### A computational survey of electron affinity, ionisation energy and surface energy in films with (010) faces that contain sulfur

Here I report calculated electron affinity, ionisation energy and surface energy for 8 films with (010) faces that contain sulfur. All values come from PBEsol calculations carried out in VASP 6.6.1.

| crystal | crystal structure | film | electron affinity (eV) | ionisation energy (eV) | surface energy (J/m²) |
|---|---|---|---|---|---|
| Ta2S5(010) | Pmmn | 7.3 Å | 5.3 | 5.4 | 0.610 |
| PdS2(010) | Pbca | 5.6 Å | 4.9 | 5.5 | 0.408 |
| As2Te2S(010) | Cm | 5.9 Å | 4.4 | 4.4 | 0.327 |
| CuAgS(010) | Pnma | 5.9 Å | 4.0 | 5.4 | 0.349 |
| AlAgSeS(010) | Cc | 8.2 Å | 4.0 | 5.8 | 0.438 |
| Zn3Hg2SeS4(010) | Imm2 | 4.0 Å | 3.8 | 5.4 | 0.290 |
| Zn3HgS4(010) | Cm | 3.9 Å | 3.6 | 6.2 | 0.307 |
| ZrS2(010) | P2_1/c | 6.3 Å | 3.6 | 4.4 | 1.051 |

ZrS2(010) shows the highest surface energy in the table, 1.051 J/m², while Zn3Hg2SeS4(010) shows the lowest, 0.290 J/m². I find no clear relation between the electron affinity and the surface energy in this set.